The table lists density and Debye temperature for 9 crystals that contain nickel. All values were calculated with MACE-MPA-0+D3(BJ) in MACE 0.3.16.

```
crystal                density (g/cm³)  elastic Debye temperature (K)
TiNiSn (half-Heusler)              7.4                         355.69
ZrTi3Ni4Ge4 (P-43m)                7.0                         437.66
Ti4Ni4SiGe3 (P-43m)                6.5                         457.30
Ti4Ni4Si3Ge (P-43m)                5.7                         497.76
ZrNiSn (half-Heusler)              7.9                         374.51
TiNiGe (half-Heusler)              6.8                         438.06
TiNiSi (half-Heusler)              5.4                         518.56
ZrNiGe (half-Heusler)              7.4                         418.72
ZrTiNi2Ge2 (P-4m2)                 7.1                         432.98
```

The Debye temperature ranges from 355.69 K for TiNiSn to 518.56 K for TiNiSi. In most cases, the crystal with the higher Debye temperature has the lower density. An exception: ZrNiSn has a higher Debye temperature than TiNiSn (374.51 K against 355.69 K), yet its density of 7.9 g/cm³ is higher than the 7.4 g/cm³ of TiNiSn. The 3 crystals that contain silicon have a mean Debye temperature of 491.21 K. The others have a mean of 409.60 K.